### Table of formation energy and volume per atom for crystals of space group F-43m

The table holds formation energy and volume per atom for 16 crystals of space group F-43m. The values come from PBE+U calculations run in VASP 6.6.1. Mean atomic mass comes from the formula alone, not from the calculations.

```
crystal       formation energy (eV/atom)  volume per atom (Å³)  mean atomic mass (u)
TiNi4SiO8                         −2.160                 10.11                  31.3
Mn5ZnO8                           −1.941                 11.56                  33.4
MnNi5O8                           −1.169                 10.34                  34.0
FeNi4CuO8                         −1.160                 10.30                  34.4
MnZnNi4O8                         −1.306                 10.45                  34.5
Ni6SbAsO12                        −1.315                 10.80                  37.0
CdFeNi4O8                         −1.188                 11.01                  37.9
Eu4ErAl18Rh6                      −0.391                 19.92                  64.8
Gd4MgCo                           −0.109                 27.24                 118.7
Eu4MgRh                           −0.210                 33.92                 122.5
EuEr4Rh6Sn18                      −0.546                 23.70                 123.3
Gd4MgRh                           −0.338                 28.24                 126.0
Eu4InCo                           −0.062                 32.22                 130.3
Eu4MgPt                           −0.414                 34.68                 137.9
Eu4AlTl                           −0.197                 36.43                 139.9
La5Gd3Ir2Pb2                      −0.522                 30.41                 163.8
```

Where the mean atomic mass is higher, the volume per atom is mostly larger too. The tendency fails for MnZnNi4O8 and Mn5ZnO8. Although MnZnNi4O8 has the higher mean atomic mass (34.5 u against 33.4 u), its volume per atom is smaller (10.45 Å³ against 11.56 Å³). The 7 crystals that contain oxygen have a mean volume per atom of 10.65 Å³, the others one of 29.64 Å³.